## Crystals of space group P4_2/mmc, calculated lattice parameter c and volume per atom

The table below lists the lattice parameter c and volume per atom of 9 crystals of space group P4_2/mmc, calculated with SCAN in VASP.

\begin{tabular}{lrr}
\hline
crystal & c (Å) & volume per atom (Å³) \\
\hline
PtTe & 6.690 & 25.654 \\
PtO & 5.289 & 12.746 \\
CrO & 5.359 & 11.501 \\
PdO & 5.346 & 12.412 \\
PdS & 6.124 & 18.618 \\
PtS & 6.047 & 18.155 \\
PdSe & 6.414 & 21.544 \\
PtSe & 6.355 & 21.022 \\
SnS & 7.848 & 26.258 \\
\hline
\end{tabular}

The volume per atom was largest for SnS (26.258 Å³) and smallest for CrO (11.501 Å³). A larger lattice parameter c mostly went together with a larger volume per atom. The trend did not hold for CrO compared with PtO. Although CrO had the larger lattice parameter c (5.359 Å versus 5.289 Å), its volume per atom (11.501 Å³) was smaller than that of PtO (12.746 Å³).